# Density and elastic constant C11 computed for crystals of three elements

Below you will find 9 crystals of three elements, each with its density and elastic constant C11 as calculated in UPET with PET-OMat-S.

| crystal | structure | density (g/cm³) | C11 (GPa) |
|---|---|---|---|
| GaAu6Si2 | P-62m | 14.0 | 118 |
| AlCu2Pt | R3m | 10.9 | 248 |
| Ru4Ge3Sn | R3 | 10.0 | 253 |
| TaSiC | P3_212 | 10.0 | 122 |
| Hg8SeS7 | P3m1 | 7.2 | 70 |
| ThAl4C4 | I4/m | 5.6 | 296 |
| NaNbO2 | P6_3/mmc | 5.4 | 343 |
| Y2Sc3N5 | R-3m | 5.0 | 347 |
| B2PN | R3m | 3.1 | 431 |

GaAu6Si2 has the highest density in the table, at 14.0 g/cm³. The lowest density belongs to B2PN, at 3.1 g/cm³. There is a tendency for a higher density to go with a lower elastic constant C11. It is a tendency, not a strict rule. An example that does not fit is AlCu2Pt, whose density of 10.9 g/cm³ is higher than the 7.2 g/cm³ of Hg8SeS7, while its elastic constant C11, at 248 GPa, is higher than the 70 GPa of Hg8SeS7.